## Maximum shift of a host atom and gap between filled and empty levels computed for point defects in crystals that contain nitrogen

The table below gives the maximum shift of a host atom and gap between filled and empty levels of 7 point defects in crystals that contain nitrogen. All values come from GFN1-xTB calculations carried out in tblite 0.8.0.

```
crystal  crystal structure                                                                       defect  max. shift of a host atom (Å)  gap between filled and empty levels (eV)
B3P2N                 Imm2                              P-on-B antisite (next to 2 N), cell of 30 atoms                           0.43                                       1.9
Si5GeN8                I-4                                             O interstitial, cell of 29 atoms                           0.60                                       3.4
B2PN                   R3m                                            B-on-P antisite, cell of 28 atoms                           0.20                                       0.0
B3PN2                   Cm                                    B vacancy (site 1 of 6), cell of 35 atoms                           0.30                                       0.0
Si2GeN4              I-42d                                            Si interstitial, cell of 29 atoms                           0.59                                       0.4
Si5SnN8                 Pm                                            Sn interstitial, cell of 29 atoms                           0.53                                       0.6
BN                wurtzite  Li interstitial, +1.5% biaxial strain in the (0001) plane, cell of 37 atoms                           0.19                                       0.0
```

The maximum shift of a host atom and the gap between filled and empty levels largely move together: where the maximum shift of a host atom is larger, the gap between filled and empty levels is usually larger too. Compare the Si interstitial in Si2GeN4 with the P-on-B antisite in B3P2N. The maximum shift of a host atom of the Si interstitial in Si2GeN4 is larger (0.59 Å against 0.43 Å), while its gap between filled and empty levels is smaller (0.4 eV against 1.9 eV). Consider the O interstitial in Si5GeN8 and the Si interstitial in Si2GeN4. Their maximum shift of a host atom nearly coincides at 0.60 Å and 0.59 Å, while the gap between filled and empty levels takes the distinct values 3.4 eV and 0.4 eV.